Below are minimum direct gaps of 14 crystals that contain antimony. None of the values is measured. They were computed in GPAW with HSE06@PBE. All crystal structures come from an earlier relaxation with PBEsol. Mean atomic mass is derived from the formula. It is not an output of the calculations.

```
crystal	structure	mean atomic mass (u)	minimum direct gap (eV)
InAlSb2	Pmn2_1	96.33	1.094
Al2SbP	P-4m2	51.67	1.232
Al5InSb6	P31m	81.69	1.432
Sb2TeS2	I4_1md	87.05	1.548
Al4SbAs3	I-42m	56.81	1.744
Al5InSb6	Pmm2	81.69	1.746
B4SbAs3	Cm	48.72	1.922
Ca4SbAsO	I4mm	53.28	2.188
Na6BiSbO8	P2	37.29	2.922
K3SbS3	R3c	47.89	3.496
BSb	zinc blende	66.28	3.524
Zn3Sb2S2Cl8	C2/m	52.49	3.784
K3SbO3	I-43m	41.01	4.147
SbPO4	P2_1/m	36.12	5.106
```

At the top of the minimum direct gap range is SbPO4, with 5.106 eV. At the bottom is InAlSb2, with 1.094 eV. The minimum direct gap and the mean atomic mass tend to move in opposite directions. Crystals with a larger minimum direct gap mostly have a lower mean atomic mass. Al5InSb6 (Pmm2) and Al2SbP form an exception. Al5InSb6 (Pmm2) has a larger minimum direct gap (1.746 eV against 1.232 eV). Its mean atomic mass is higher all the same (81.69 u against 51.67 u). The tendency also breaks for BSb and B4SbAs3. BSb leads in minimum direct gap with 3.524 eV to 1.922 eV. Its mean atomic mass of 66.28 u is nonetheless higher than the 48.72 u found for B4SbAs3. By minimum direct gap, Al4SbAs3 and Al5InSb6 (Pmm2) are almost equal, at 1.744 eV and 1.746 eV. By mean atomic mass, they are not, at 56.81 u and 81.69 u. A mean minimum direct gap of 1.450 eV holds for the 5 crystals that contain aluminium. The remaining ones average 3.182 eV.